Crystals that contain arsenic: Drude plasma energy, phonon-limited resistivity at 300 K and product of resistivity and mean free path

For 18 crystals that contain arsenic, the Drude plasma energy, phonon-limited resistivity at 300 K and product of resistivity and mean free path were calculated with PBEsol using the unnamed code, and the results are given below.

| crystal | structure | Drude plasma energy (eV) | resistivity from phonons at 300 K (μΩ cm) | resistivity × mean free path (×10⁻¹⁶ Ω m²) |
|---|---|---|---|---|
| In3AsN2 | P3m1 | 2.31 | 58.71 | 49.1 |
| ScAs | rock salt | 3.13 | 14.09 | 37.4 |
| BaRu2As2 | I4/mmm | 3.02 | 26.09 | 26.2 |
| Sr2NiCuAs2 | P-6m2 | 3.31 | 23.37 | 24.9 |
| VAs | NiAs type | 2.75 | 41.52 | 16.9 |
| SrPtAs | P6_3/mmc | 4.71 | 51.88 | 14.7 |
| BaRh2As2 | I4/mmm | 4.14 | 35.06 | 14.4 |
| Sc2AsO | R-3m | 3.93 | 65.70 | 14.3 |
| Sc2AsSe | R-3m | 4.77 | 18.16 | 14.3 |
| Sc2AsS | R-3m | 4.96 | 18.41 | 14.0 |
| TiAs | NiAs type | 3.43 | 38.97 | 13.1 |
| Mo2SbAs | P-6m2 | 4.68 | 21.31 | 12.3 |
| TaWMoAs3 | R3 | 4.48 | 19.78 | 11.8 |
| Mo2AsP | P-6m2 | 5.30 | 12.46 | 11.2 |
| Mo2AsN | P-6m2 | 5.11 | 28.10 | 9.5 |
| SnAs | rock salt | 8.87 | 7.48 | 9.4 |
| Ti2AsC | R-3m | 4.40 | 67.80 | 8.9 |
| Ga2AsP | R-3m | 7.89 | 23.95 | 8.3 |

The Drude plasma energy of SnAs, 8.87 eV, is the highest value in the table, and that of In3AsN2, 2.31 eV, is the lowest. Crystals with a larger product of resistivity and mean free path mostly have a lower Drude plasma energy. The tendency does not hold for SrPtAs and TiAs. Although the product of resistivity and mean free path of SrPtAs is larger (14.7 ×10⁻¹⁶ Ω m² against 13.1 ×10⁻¹⁶ Ω m²), its Drude plasma energy is higher (4.71 eV against 3.43 eV). A similar product of resistivity and mean free path does not mean a similar Drude plasma energy here: Mo2AsN and SnAs have 9.5 ×10⁻¹⁶ Ω m² and 9.4 ×10⁻¹⁶ Ω m², but 5.11 eV and 8.87 eV. Going down the group in the series Sc2AsO 3.93 eV, Sc2AsS 4.96 eV, Sc2AsSe 4.77 eV does not change the Drude plasma energy in a consistent way.